The table below lists 14 single layers that contain sulfur. For each crystal it gives the minimum direct gap, electron affinity and ionisation energy. All values were calculated with HSE06 in VASP. All structures had been relaxed in advance. That relaxation used PBE, a different method.

| crystal | minimum direct gap (eV) | electron affinity (eV) | ionisation energy (eV) |
|---|---|---|---|
| Zn3GeTeSe2S | 2.084 | 3.42 | 5.5 |
| Y2Te2S | 2.074 | 4.80 | 6.2 |
| NbIrS4 | 1.335 | 4.65 | 5.7 |
| WMoTe2S2 | 1.881 | 3.54 | 5.3 |
| Ge2Sb2S5 | 1.043 | 4.80 | 5.8 |
| Zr4Se7S | 1.272 | 4.97 | 6.2 |
| ZrPb3S8 | 1.102 | 6.52 | 7.2 |
| P2Te2S | 1.158 | 3.71 | 4.8 |
| As4Se3S3 | 3.080 | 4.66 | 5.8 |
| Sn2SeS | 1.737 | 3.11 | 4.7 |
| Sb2SeS2 | 2.674 | 3.46 | 6.0 |
| ZrSn3S8 | 2.067 | 5.66 | 7.3 |
| Sn2SeS3 | 1.927 | 5.11 | 7.1 |
| Bi2SeS2 | 1.961 | 3.67 | 5.5 |

- The electron affinity and the ionisation energy tend to move together. Where the electron affinity is larger, the ionisation energy is usually higher too. A few crystals may not follow this.
- The trend has exceptions, and NbIrS4 and Sb2SeS2 are one example. NbIrS4 has a larger electron affinity than Sb2SeS2 (4.65 eV versus 3.46 eV). Still, the ionisation energy of NbIrS4 is lower (5.7 eV versus 6.0 eV).
- The same kind of exception appears with P2Te2S and Zn3GeTeSe2S. With 3.71 eV, P2Te2S has the larger electron affinity of the two, since Zn3GeTeSe2S has 3.42 eV. Its ionisation energy, however, is lower. It is 4.8 eV for P2Te2S and 5.5 eV for Zn3GeTeSe2S.
- Let us start with the electron affinity. ZrPb3S8 has the largest electron affinity in the table, at 6.52 eV. Sn2SeS has the smallest, at 3.11 eV.
- Let us compare averages. The 3 crystals that contain zirconium have a mean electron affinity of 5.72 eV. The rest have a mean electron affinity of 4.08 eV.